The volume per atom and density of some crystals that contain magnesium

Below are 14 crystals that contain magnesium. Their volume per atom and density come from calculations with PET-MAD-S 1.6 in UPET. The mean atomic mass follows from the formula alone. It is not a result of the calculations.

| crystal | structure | volume per atom (Å³) | mean atomic mass (u) | density (g/cm³) |
|---|---|---|---|---|
| Li2Mg | Cmcm | 21.1 | 12.73 | 1.00 |
| MgSiP2 | Pna2_1 | 21.1 | 28.58 | 2.25 |
| LiMgN | half-Heusler | 10.1 | 15.08 | 2.49 |
| CaMgC2O6 | R-3 | 10.7 | 18.44 | 2.88 |
| CaMg2N2 | P-3m1 | 13.1 | 23.34 | 2.95 |
| Mg3SbAsP4 | P-43m | 23.7 | 43.72 | 3.07 |
| Mg6SiSn2 | Immm | 24.1 | 45.70 | 3.15 |
| CaMg3F8 | Pm-3m | 10.8 | 22.08 | 3.39 |
| MgWS4 | P2/c | 20.2 | 56.06 | 4.60 |
| MgTe3 | P-42_1m | 34.5 | 101.78 | 4.90 |
| MgZnCd6Hg2Te10 | Pm | 34.4 | 122.07 | 5.89 |
| MgSnPb3S5 | I4mm | 25.2 | 92.49 | 6.10 |
| MgPb2Se3 | P-3m1 | 26.4 | 112.60 | 7.07 |
| MgTl | CsCl type | 24.0 | 114.34 | 7.92 |

The mean atomic mass and the volume per atom tend to rise together. A crystal with a higher mean atomic mass usually has a larger volume per atom too. CaMg3F8 does not fit the trend when compared with Li2Mg. It has the higher mean atomic mass of the two (22.08 u and 12.73 u). However, its volume per atom is smaller (10.8 Å³ and 21.1 Å³).

One more exception is MgWS4 compared with Mg3SbAsP4. Its mean atomic mass is higher, 56.06 u against 43.72 u. Its volume per atom is smaller, 20.2 Å³ against 23.7 Å³. The mean volume per atom is 11.5 Å³ for the 3 crystals that contain calcium. It is 24.1 Å³ for the other crystals.

Calculations of this kind do not tell us if each crystal can be made. Some of these crystals are only known on paper.